For 13 crystals of two elements, the Fermi velocities were calculated with RPBE, using Elk. The results are collected in the table that follows. The crystal structures used here had previously been relaxed with PBEsol. The mean atomic mass is included for reference. It depends only on the formula and not on any calculation.

```
crystal	mean Fermi velocity (×10⁵ m/s)	mean atomic mass (u)
InAg (Cmmm)	12.21	111
NbB2 (P6/mmm)	8.30	38
In2Pb (antifluorite)	7.51	146
WN (C2/m)	5.89	99
MnAg (CsCl type)	5.82	81
ZnRe2 (I4/mmm)	5.21	146
AlRe2 (I4/mmm)	4.87	133
SiSn (P-3m1)	4.57	73
WN (wurtzite)	4.01	99
ScPt3 (Cu3Au type)	3.94	158
NbP (WC type)	3.17	62
TiTe (NiAs type)	2.11	88
MnSe (zinc blende)	1.88	67
```

Within this set, mean atomic mass and Fermi velocity vary without an evident link. The highest Fermi velocity in the table belongs to InAg (12.21 ×10⁵ m/s), the lowest to MnSe (1.88 ×10⁵ m/s).